We use the unnamed code with r2SCAN to calculate the surface energy and density of states near the Fermi level of 9 films with (10-10) faces. The table shows the results.

```json
[
  {"crystal": "WC(10-10)", "crystal structure": "wurtzite", "film": "10.8 Å", "surface energy (J/m²)": 1.8, "DOS within 0.2 eV of the Fermi level (states/eV per atom)": 0.309},
  {"crystal": "Zn5Au(10-10)", "crystal structure": "P-62m", "film": "4.1 Å", "surface energy (J/m²)": 1.0, "DOS within 0.2 eV of the Fermi level (states/eV per atom)": 0.359},
  {"crystal": "Nb2AlC(10-10)", "crystal structure": "P6_3/mmc", "film": "13.4 Å", "surface energy (J/m²)": 3.0, "DOS within 0.2 eV of the Fermi level (states/eV per atom)": 0.506},
  {"crystal": "NbS(10-10)", "crystal structure": "NiAs type", "film": "16.9 Å", "surface energy (J/m²)": 0.8, "DOS within 0.2 eV of the Fermi level (states/eV per atom)": 0.611},
  {"crystal": "V2AlC(10-10)", "crystal structure": "P6_3/mmc", "film": "12.5 Å", "surface energy (J/m²)": 3.3, "DOS within 0.2 eV of the Fermi level (states/eV per atom)": 0.667},
  {"crystal": "Ti3Al2Mo(10-10)", "crystal structure": "P-3m1", "film": "3.9 Å", "surface energy (J/m²)": 2.4, "DOS within 0.2 eV of the Fermi level (states/eV per atom)": 1.214},
  {"crystal": "Ru(10-10)", "crystal structure": "hcp", "film": "9.3 Å", "surface energy (J/m²)": 3.2, "DOS within 0.2 eV of the Fermi level (states/eV per atom)": 1.250},
  {"crystal": "ScOs2(10-10)", "crystal structure": "P6_3/mmc", "film": "4.5 Å", "surface energy (J/m²)": 2.6, "DOS within 0.2 eV of the Fermi level (states/eV per atom)": 1.302},
  {"crystal": "Y(10-10)", "crystal structure": "hcp", "film": "12.5 Å", "surface energy (J/m²)": 1.0, "DOS within 0.2 eV of the Fermi level (states/eV per atom)": 1.742}
]
```

The density of states near the Fermi level ranges from 0.309 states/eV per atom for WC(10-10) up to 1.742 states/eV per atom for Y(10-10). We find no clear connection between the density of states near the Fermi level and the surface energy of these crystals. For the density of states near the Fermi level, we find a mean of 0.494 states/eV per atom among the 3 crystals that contain carbon and a mean of 1.080 states/eV per atom among the others.